Films that contain cobalt: maximum atomic spin moment, density of states near the Fermi level and work function

The table lists the maximum atomic spin moment, density of states near the Fermi level and work function of 19 films that contain cobalt, calculated with LDA in VASP 6.6.1. The geometries used here come from a relaxation with PBEsol.

```
crystal             crystal structure                     film  max. spin moment of an atom (μB)  DOS within 0.2 eV of the Fermi level (states/eV per atom)  work function (eV)
CoPt3(111)                          –  11 Å, Co at the surface                               1.9                                                       1.53               5.784
FeCo(010)                        Cmmm                    8.0 Å                               2.7                                                       1.16               5.267
Co3Si(0001)                  P6_3/mmc                    7.9 Å                               1.2                                                       1.51               5.241
Fe2Co(010)                          –   8 Å, Fe at the surface                               2.6                                                       1.13               5.207
CoNi(110)                      P4/mmm                    3.4 Å                               1.8                                                       1.54               5.203
Co2B(101)                      I4/mcm                    4.8 Å                               1.1                                                       1.27               5.199
Co3Ni3Pd2Pt(11-20)                  –   8 Å, Pt at the surface                               1.9                                                       1.38               5.193
Mn2Co2SiGe(11-20)               P-6m2                    7.9 Å                               2.3                                                       1.00               5.043
AlCoRu(001)                      Cmcm                   10.6 Å                               1.4                                                       1.27               5.030
CrCo2Si(110)                  Heusler                    5.9 Å                               2.3                                                       1.38               5.016
CoRu(0001)                          –   9 Å, Co at the surface                               1.4                                                       1.37               5.000
CoCu2(001)                     I4/mmm                   11.0 Å                               1.4                                                       0.97               4.994
AlCoPt(100)                      I4mm                    6.9 Å                               1.8                                                       0.92               4.974
Al2CoAg(110)                   P4/mmm                    8.1 Å                               0.0                                                       0.50               4.963
MnCdCoSi(110)                    P4mm                    5.8 Å                               3.0                                                       0.90               4.743
AlCoCu(110)              half-Heusler                    3.9 Å                               0.6                                                       0.98               4.581
Fe4Co(001)                     I4/mmm                   21.1 Å                               2.8                                                       1.11               4.351
MnCoSi(100)                      Pnma                    5.6 Å                               3.2                                                       0.83               4.328
KMnCoAs2(100)                   I-4m2                    7.6 Å                               3.0                                                       0.47               3.977
```

- Crystals with a larger work function mostly have a higher density of states near the Fermi level as well.
- Counterexample: Fe2Co(010) and CrCo2Si(110). Work function: 5.207 eV and 5.016 eV. Density of states near the Fermi level: 1.13 states/eV per atom and 1.38 states/eV per atom. So Fe2Co(010) has the larger work function and yet the lower density of states near the Fermi level.
- Another exception follows from the values. Work function: FeCo(010) 5.267 eV, Co3Ni3Pd2Pt(11-20) 5.193 eV. Density of states near the Fermi level: FeCo(010) 1.16 states/eV per atom, Co3Ni3Pd2Pt(11-20) 1.38 states/eV per atom. Thus FeCo(010) has the larger work function of the two, while its density of states near the Fermi level is lower.
- Range of the work function: from 3.977 eV for KMnCoAs2(100) to 5.784 eV for CoPt3(111).
- Of the crystals, 4 contain manganese. Their mean work function is 4.523 eV, against 5.067 eV for the others.
- The work function of CoCu2(001), 4.994 eV, is close to that of Al2CoAg(110), 4.963 eV. Their densities of states near the Fermi level, 0.97 states/eV per atom and 0.50 states/eV per atom, are not.